## Density and mean nearest-neighbour distance across a set of crystals that contain platinum

Calculated values of density and mean nearest-neighbour distance for 12 crystals that contain platinum are collected in the table. The calculations used PET-MAD-S 1.6 in UPET 0.3.1. Unlike the other columns, the mean atomic mass comes from the formula, not from the calculations.

```json
[
  {"crystal": "LuPt3", "structure": "Cu3Au type", "mean atomic mass (u)": 190, "density (g/cm³)": 18.8, "mean nearest-neighbour distance (Å)": 2.872},
  {"crystal": "La3Pt3Bi4", "structure": "I-43d", "mean atomic mass (u)": 184, "density (g/cm³)": 11.5, "mean nearest-neighbour distance (Å)": 2.935},
  {"crystal": "CuAuPt2", "structure": "Heusler", "mean atomic mass (u)": 163, "density (g/cm³)": 17.7, "mean nearest-neighbour distance (Å)": 2.705},
  {"crystal": "PtSn4", "structure": "Ccce", "mean atomic mass (u)": 134, "density (g/cm³)": 9.3, "mean nearest-neighbour distance (Å)": 2.799},
  {"crystal": "Pt6Si5", "structure": "P2_1/m", "mean atomic mass (u)": 119, "density (g/cm³)": 12.8, "mean nearest-neighbour distance (Å)": 2.404},
  {"crystal": "PdPtSiGe", "structure": "Pmn2_1", "mean atomic mass (u)": 101, "density (g/cm³)": 10.7, "mean nearest-neighbour distance (Å)": 2.472},
  {"crystal": "AlNiPtAs", "structure": "Pmn2_1", "mean atomic mass (u)": 89, "density (g/cm³)": 10.0, "mean nearest-neighbour distance (Å)": 2.400},
  {"crystal": "Mg2PdPt", "structure": "C2/m", "mean atomic mass (u)": 88, "density (g/cm³)": 9.0, "mean nearest-neighbour distance (Å)": 2.675},
  {"crystal": "Cs2PtBr3F3", "structure": "Fmm2", "mean atomic mass (u)": 84, "density (g/cm³)": 4.8, "mean nearest-neighbour distance (Å)": 2.465},
  {"crystal": "CsRbPtCl6", "structure": "F-43m", "mean atomic mass (u)": 70, "density (g/cm³)": 3.9, "mean nearest-neighbour distance (Å)": 2.621},
  {"crystal": "Ni3PtSi4", "structure": "R3", "mean atomic mass (u)": 60, "density (g/cm³)": 8.3, "mean nearest-neighbour distance (Å)": 2.358},
  {"crystal": "KPtF3", "structure": "cubic perovskite", "mean atomic mass (u)": 58, "density (g/cm³)": 6.0, "mean nearest-neighbour distance (Å)": 2.338}
]
```

The mean nearest-neighbour distance is largest for La3Pt3Bi4 (2.935 Å) and smallest for KPtF3 (2.338 Å). As a rule, a higher mean atomic mass goes with a larger mean nearest-neighbour distance in this table. Against the trend, the mean nearest-neighbour distance of Pt6Si5 (2.404 Å) is smaller than that of Mg2PdPt (2.675 Å), even though the mean atomic mass of Pt6Si5 is higher, 119 u against 88 u.